### Computed band gap, shear modulus and mean nearest-neighbour distance of selected crystals of space group Pmm2

This brief collects calculated values of band gap, shear modulus and mean nearest-neighbour distance for 9 crystals of space group Pmm2. All calculations were done with PBE in VASP 6.6.1.

| crystal | band gap (eV) | shear modulus (GPa) | mean nearest-neighbour distance (Å) |
|---|---|---|---|
| Al5GaAsP5 | 1.4 | 46.6 | 2.390 |
| CaMgAsBr | 1.0 | 6.2 | 2.706 |
| ZnCd3Se4 | 0.6 | 17.2 | 2.586 |
| Al3InSb2As2 | 0.4 | 30.2 | 2.584 |
| MgHgTeSe | 0.4 | 13.5 | 2.700 |
| ScCuSO | 0.2 | 47.3 | 2.118 |
| ScCuSeO | 0.2 | 42.9 | 2.154 |
| LiInTeO | 0.0 | 12.9 | 2.319 |
| ScCuTeO | 0.0 | 35.4 | 2.207 |

In most cases, a crystal whose mean nearest-neighbour distance is larger has a lower shear modulus. For Al5GaAsP5 and ScCuTeO, the relation is reversed. The mean nearest-neighbour distance of Al5GaAsP5 is larger (2.390 Å against 2.207 Å), but its shear modulus is higher (46.6 GPa against 35.4 GPa).